## The mean nearest-neighbour distance, ionisation energy, minimum direct gap and surface energy of films with (001) faces that contain sulfur

The table below lists the mean nearest-neighbour distance, ionisation energy, minimum direct gap and surface energy of 15 films with (001) faces that contain sulfur. All values were calculated with PBEsol in VASP.

```
crystal,crystal structure,film,mean nearest-neighbour distance (Å),ionisation energy (eV),minimum direct gap (eV),surface energy (J/m²)
KHgS(001),C2/m,14.2 Å,2.82,3.05,1.2,0.2
KSbS2(001),C2/c,14.6 Å,2.61,4.71,1.2,0.2
KNa2SbS4(001),I-42m,3.9 Å,2.59,6.23,2.5,0.2
K3SbS4(001),I-43m,19.2 Å,2.65,5.80,2.1,0.2
Na3SbS4(001),I-43m,17.8 Å,2.56,6.13,1.9,0.3
PbS(001),rock salt,8.8 Å,2.85,4.43,0.9,0.3
Na2SO4(001),Fddd,9.3 Å,1.73,6.98,4.8,0.3
Pb4TeSe2S(001),C2/m,21.3 Å,2.90,5.12,0.6,0.5
CaS(001),rock salt,11.3 Å,2.79,4.86,2.3,0.5
CdBiS2Cl(001),Pnma,6.3 Å,2.60,5.42,1.1,0.5
BaZrS3(001),Pnma,10.4 Å,2.59,5.81,0.9,0.6
AlGaS3(001),C2/m,20.3 Å,2.27,6.52,1.4,0.7
SnSO(001),P2_13,11.5 Å,2.17,6.25,1.0,0.7
Na2CdSnS4(001),I-42m,16.4 Å,2.57,6.21,0.6,0.8
Ir2SbAsS2(001),P2_1,5.9 Å,2.35,4.92,0.5,1.3
```

Across most of the table, the crystals with a larger mean nearest-neighbour distance are the ones with a lower ionisation energy. One exception is KNa2SbS4(001) compared with Ir2SbAsS2(001): its mean nearest-neighbour distance is larger, 2.59 Å against 2.35 Å, but its ionisation energy of 6.23 eV is higher than the 4.92 eV of Ir2SbAsS2(001).